Here are 6 crystals that contain tellurium with their minimum direct gap and minimum optical phonon frequency. Every value comes from an optB86b-vdW calculation run in VASP 6.6.1.

\begin{tabular}{lrr}
\hline
crystal & minimum direct gap (eV) & min. optical phonon at Γ (cm⁻¹) \\
\hline
BaSrTe2 (R-3m) & 2.12 & 81.14 \\
Al2TeSe (R3m) & 1.25 & 54.57 \\
ZnTe (P6\_422) & 0.35 & 48.80 \\
MoTe2 (P6\_3/mmc) & 1.03 & 25.28 \\
Pb4TeSe3 (Pm-3m) & 0.20 & 14.09 \\
AlAuTe2 (I-42d) & 0.21 & 13.88 \\
\hline
\end{tabular}

Of all the crystals here, BaSrTe2 has the highest minimum optical phonon frequency (81.14 cm⁻¹) and AlAuTe2 the lowest (13.88 cm⁻¹). The minimum direct gap generally follows the minimum optical phonon frequency. Crystals with a higher minimum optical phonon frequency mostly show a larger minimum direct gap, even if not all of them do. Not every crystal fits. ZnTe has a minimum optical phonon frequency of 48.80 cm⁻¹ and MoTe2 one of 25.28 cm⁻¹, so the minimum optical phonon frequency of ZnTe is higher. Yet the minimum direct gap of ZnTe is smaller: 0.35 eV against 1.03 eV.